**The distance to the site's neighbours and change in volume per atom of point defects in crystals that contain magnesium from calculation**

Using VASP and PBEsol, we determined the distance to the site's neighbours and change in volume per atom of 7 point defects in crystals that contain magnesium. The table summarizes these results.

| crystal | crystal structure | defect | mean distance to neighbours (Å) | change in volume (%) |
|---|---|---|---|---|
| MgSiN2 | Pna2_1 | 25% Sb | 2.11 | 8.8 |
| MgZn3O4 | P3m1 | 16.7% In | 2.19 | 4.5 |
| Mg3Zn5O8 | P3m1 | Y-doped, cell of 48 atoms | 2.15 | 2.1 |
| Mg2ZnCdO4 | Cmmm | 6.25% F, −2% biaxial strain in the (110) plane | 2.29 | 1.5 |
| Mg3Bi2 | P-3m1 | Sb-doped, cell of 30 atoms | 3.21 | 1.5 |
| MgPbSeS | P-6m2 | 12.5% Al, +1.6% biaxial strain in the (0001) plane | 2.67 | 0.4 |
| MgZn2O3 | P3m1 | 8.33% Fe | 1.97 | 0.3 |

The calculations placed MgSiN2 with 25% Sb at the top of the range in change in volume per atom, with 8.8 %, and MgZn2O3 with 8.33% Fe at the bottom, with 0.3 %. The distance to the site's neighbours and the change in volume per atom did not follow each other in any evident way. The crystals MgSiN2 with 25% Sb and Y-doped Mg3Zn5O8 had nearly the same distance to the site's neighbours (2.11 Å and 2.15 Å) but clearly different values of change in volume per atom (8.8 % and 2.1 %).